# Calculated change in volume per atom and distance to the site's neighbours of chlorine-doped crystals that contain sulfur

For 19 chlorine-doped crystals that contain sulfur, we calculated the change in volume per atom and distance to the site's neighbours with MACE-MPA-0+D3(BJ), using MACE 0.3.16, and the results are collected in the table below.

| crystal | crystal structure | defect | change in volume (%) | mean distance to neighbours (Å) |
|---|---|---|---|---|
| WS2 | P6_3/mmc | Cl-doped, +2.4% biaxial strain in the (0001) plane, cell of 24 atoms | 0.63 | 2.48 |
| GaIn3Se2S2 | P3m1 | Cl-doped, cell of 32 atoms | −0.45 | 2.57 |
| Ga2SeS | P3m1 | Cl-doped, cell of 48 atoms | −1.46 | 2.48 |
| CuBS2 | I-42d | Cl-doped, cell of 32 atoms | 1.23 | 2.15 |
| SnS2 | I4_1/amd | Cl-doped, cell of 24 atoms | 1.55 | 2.78 |
| ZnPS3 | C2/m | Cl-doped, cell of 30 atoms | 4.21 | 2.06 |
| Cu2ZnSnS4 | Pmn2_1 | Cl-doped, cell of 32 atoms | 1.17 | 2.65 |
| Ga3InS4 | P3m1 | Cl-doped, cell of 32 atoms | −0.33 | 2.64 |
| Hf2SeS3 | P3m1 | Cl-doped, cell of 24 atoms | 0.41 | 2.63 |
| Mo4TeSe5S2 | P3m1 | Cl-doped, cell of 36 atoms | 0.85 | 2.54 |
| Zn2CdTeS2 | P3m1 | Cl-doped, cell of 36 atoms | 1.45 | 2.75 |
| ZnS | zinc blende | Cl-doped, cell of 32 atoms | 0.44 | 2.54 |
| W4Se5S3 | P3m1 | Cl-doped, cell of 36 atoms | 0.00 | 2.50 |
| PtS2 | CdI2 type | Cl-doped, −0.8% biaxial strain in the (0001) plane, cell of 27 atoms | 0.09 | 2.53 |
| SnSeS | P-3m1 | Cl-doped, −0.8% biaxial strain in the (0001) plane, cell of 24 atoms | −0.22 | 2.77 |
| Al2SeS | R3m | Cl-doped, cell of 32 atoms | 0.14 | 2.49 |
| W2SeS3 | P3m1 | Cl-doped, cell of 24 atoms | −0.09 | 2.49 |
| BiSI | Pnma | Cl-doped, cell of 24 atoms | −1.11 | 2.90 |
| Pt2Sn3S10 | C2/m | Cl-doped, cell of 45 atoms | 0.82 | 2.74 |

Of all the entries, Cl-doped BiSI reaches the largest distance to the site's neighbours, 2.90 Å, whereas Cl-doped ZnPS3 shows the smallest, 2.06 Å. The distance to the site's neighbours does not follow the change in volume per atom in any evident way across this set. Of the entries, 4 crystals contain tin, and their mean distance to the site's neighbours is 2.73 Å, whereas the remaining crystals average 2.52 Å.